Here are the calculated minimum direct gaps of 14 crystals that contain zinc. Method: revPBE+D3(BJ), run in Quantum ESPRESSO. Geometries were taken from an earlier relaxation with PBE. Mean atomic masses come from the formulas, not from the calculations.

\begin{tabular}{lrr}
\hline
crystal & minimum direct gap (eV) & mean atomic mass (u) \\
\hline
Ca3ZnF8 (Cmmm) & 5.35 & 28.1 \\
MgZnO2 (Cmmm) & 2.21 & 30.4 \\
MgZnO2 (P-6m2) & 2.15 & 30.4 \\
KNaZn2F6 (Fm-3m) & 3.69 & 30.7 \\
MgZn2CdS4 (Pm) & 2.04 & 49.5 \\
Zn2SeS (P3m1) & 1.52 & 60.4 \\
MgZnSe2 (Cmmm) & 1.90 & 61.9 \\
ZnCd3S4 (Cm) & 1.34 & 66.4 \\
ZnSe (wurtzite) & 1.33 & 72.2 \\
Zn4CdSe4S (R3m) & 0.85 & 72.2 \\
MgZnTe2 (Cmmm) & 1.66 & 86.2 \\
ZnCd3Se4 (Cm) & 0.71 & 89.8 \\
Mg2Zn2HgTe5 (R3m) & 0.58 & 101.8 \\
ZnCd3Te4 (Cm) & 0.76 & 114.1 \\
\hline
\end{tabular}

The mean atomic mass and the minimum direct gap mostly run against each other: a higher mean atomic mass usually means a smaller minimum direct gap. The trend fails for MgZnTe2 and ZnCd3S4. MgZnTe2 has the higher mean atomic mass of the two, 86.2 u against 66.4 u. Still, its minimum direct gap is larger, at 1.66 eV against 1.34 eV.